Using Quantum ESPRESSO 7.5 at the PBE level, I obtained the density, band gap and lattice parameter a of 8 crystals of space group I-42m that contain selenium, as listed below. I did not calculate the mean atomic mass. It is fixed by the chemical formula alone.

```
crystal,mean atomic mass (u),density (g/cm³),band gap (eV),a (Å)
GaInTl2Se4,113.65,6.6,0.682,8.24
Zn2InAuSe4,94.80,6.1,0.000,5.91
CdCu2SnSe4,84.26,5.5,0.000,5.91
Cu2ZnSnSe4,78.38,5.4,0.000,5.76
Zn2InAgSe4,83.67,5.3,0.380,5.93
Zn2InCuSe4,78.13,5.3,0.174,5.80
LiZn2InSe4,71.05,4.7,1.361,5.84
Rb3NbSe4,83.15,2.9,2.046,7.38
```

Crystals with a higher mean atomic mass mostly have a larger lattice parameter a as well. The tendency does not hold for Zn2InAuSe4 and Rb3NbSe4: although the mean atomic mass of Zn2InAuSe4 (94.80 u) is higher than that of Rb3NbSe4 (83.15 u), the lattice parameter a of Zn2InAuSe4 (5.91 Å) is smaller than that of Rb3NbSe4 (7.38 Å). In this table GaInTl2Se4 has the largest lattice parameter a, 8.24 Å, and Cu2ZnSnSe4 the smallest, 5.76 Å. Split into two groups, the table gives a mean lattice parameter a of 5.85 Å for the 5 crystals that contain zinc and 7.18 Å for all others. In the series Zn2InCuSe4 5.80 Å, Zn2InAgSe4 5.93 Å, Zn2InAuSe4 5.91 Å, one element moves down its group, but the lattice parameter a does not change in one direction.